A table of electron affinity, ionisation energy and band gap for films with (001) faces

This table brings together 7 films with (001) faces and their electron affinity, ionisation energy and band gap. The numbers come from rev-vdW-DF2 calculations run in CP2K 2026.2. Before these calculations, all structures were relaxed with PBE.

| crystal | crystal structure | film | electron affinity (eV) | ionisation energy (eV) | band gap (eV) |
|---|---|---|---|---|---|
| RuP4(001) | P-1 | 11.7 Å | 4.946 | 5.2 | 0.2 |
| Na3AsS4(001) | P-42_1c | 18.0 Å | 4.483 | 6.0 | 1.6 |
| MgTi2O5(001) | Cmcm | 15.2 Å | 4.295 | 6.4 | 2.1 |
| KSbSe2(001) | P2/c | 18.8 Å | 3.870 | 5.0 | 1.1 |
| SiGe(001) | Pnma | 10.3 Å, H-capped | 3.827 | 4.5 | 0.7 |
| BaAgO2(001) | Cmcm | 8.7 Å | 3.518 | 4.4 | 0.9 |
| ScN(001) | rock salt | 4.5 Å | 3.136 | 3.7 | 0.5 |

Of all the crystals in the table, RuP4(001) has the largest electron affinity at 4.946 eV, while ScN(001) has the smallest electron affinity at 3.136 eV. As a rule of thumb, the electron affinity tends to be larger where the ionisation energy is higher. There are exceptions. MgTi2O5(001) goes against this: its ionisation energy is higher than that of RuP4(001) (6.4 eV against 5.2 eV), yet its electron affinity is smaller (4.295 eV against 4.946 eV).